# Calculated volume per atom and net spin moment per atom of crystals that contain copper

The table below collects the volume per atom and net spin moment per atom of 7 crystals that contain copper, all of them calculated with r2SCAN in the unnamed code.

```
crystal,structure,volume per atom (Å³),net moment per atom (μB)
FeCu2GeSe4,I-42m,21.63,0.000
MnCu2SiS4,Pmn2_1,18.40,0.625
VCuS2,P-3m1,15.22,0.500
CrCuS2,P-3m1,15.10,0.750
NbGaCu4O8,I-4m2,11.39,0.286
Ni7Cu,Fm-3m,10.61,0.579
AlNi2Cu3O6,C2/m,10.19,0.167
```

If one sets the net spin moment per atom against the volume per atom, no consistent pattern emerges for these crystals.